## Elastic constant C33, bulk modulus and Young's modulus of crystals of space group I4/m

This table holds calculated elastic constant C33, bulk modulus and Young's modulus for 10 crystals of space group I4/m. The method was EAM, run in LAMMPS 22 Jul 2025.

| crystal | C33 (GPa) | bulk modulus (GPa) | Young's modulus (GPa) |
|---|---|---|---|
| AgW4 | 419 | 254.09 | 312.07 |
| Co2NiPt12 | 355 | 284.40 | 210.11 |
| CoNi2Pt12 | 349 | 279.63 | 205.39 |
| Ni2CuPt12 | 342 | 273.99 | 201.14 |
| AlPt4 | 315 | 253.30 | 169.26 |
| Al4Pt | 190 | 141.05 | 123.57 |
| Pt4W | 244 | 222.22 | 106.33 |
| Pd4W | 177 | 158.91 | 98.57 |
| Ag4Mo | 125 | 103.58 | 89.05 |
| TaPt4 | 198 | 205.70 | 77.26 |

The highest Young's modulus belongs to AgW4, with 312.07 GPa. The lowest Young's modulus belongs to TaPt4, with 77.26 GPa. Crystals with a higher Young's modulus tend to have a higher elastic constant C33 as well. The rule is not strict.

Pd4W is an exception. Its Young's modulus is higher than that of TaPt4 (98.57 GPa against 77.26 GPa). Yet its elastic constant C33 is lower: 177 GPa against 198 GPa. For the 3 crystals that contain nickel, the Young's modulus averages 205.55 GPa. For all the others it averages 139.44 GPa.